Calculated work function, surface energy and density of states near the Fermi level across films with (11-20) faces

The table below lists work function, surface energy and density of states near the Fermi level for 17 films with (11-20) faces, all calculated with PBE in Quantum ESPRESSO 7.5.

```
crystal	crystal structure	film	work function (eV)	surface energy (J/m²)	DOS within 0.2 eV of the Fermi level (states/eV per atom)
HfWN2(11-20)	P-6m2	5.5 Å	3.34	0.739	0.199
Ti2PBr(11-20)	P-6m2	10.0 Å	3.86	0.901	0.946
AlCu(11-20)	R-3m	7.0 Å	4.44	1.075	0.332
CoAg(11-20)	WC type	4.1 Å	4.36	1.129	1.043
VMnN2(11-20)	R-3m	5.8 Å	4.26	1.328	0.658
HfMoN2(11-20)	P-6m2	3.6 Å	3.19	1.408	0.648
TiAl(11-20)	WC type	10.1 Å	3.44	1.468	0.854
CoPtO2(11-20)	R-3m	4.3 Å	4.76	1.628	0.865
WSiC2(11-20)	R3m	9.3 Å	4.61	1.923	0.402
TaNbAsP(11-20)	P3m1	8.4 Å	4.18	2.164	0.587
TiSiN2(11-20)	R-3m	6.9 Å	4.10	2.181	0.388
CoRh(11-20)	WC type	4.0 Å	4.48	2.299	1.331
HfMoC(11-20)	P3m1	7.8 Å	3.40	2.674	0.783
TaNbCN(11-20)	P3m1	7.5 Å	4.19	2.705	0.678
NbMoCN(11-20)	P6_3mc	5.9 Å	3.79	2.767	0.529
TaNbN2(11-20)	P-6m2	5.9 Å	4.21	2.903	0.629
TiMoC(11-20)	P3m1	6.0 Å	3.52	3.029	0.916
```

For these crystals, the work function does not follow the density of states near the Fermi level in any consistent way. With densities of states near the Fermi level of 0.658 states/eV per atom and 0.648 states/eV per atom, VMnN2(11-20) and HfMoN2(11-20) are almost alike in this respect, yet their work functions differ clearly (4.26 eV and 3.19 eV). If we split the table, the 3 crystals that contain cobalt average 1.080 states/eV per atom in density of states near the Fermi level, the remaining ones 0.611 states/eV per atom. For the density of states near the Fermi level, the extremes are CoRh(11-20) (1.331 states/eV per atom) and HfWN2(11-20) (0.199 states/eV per atom).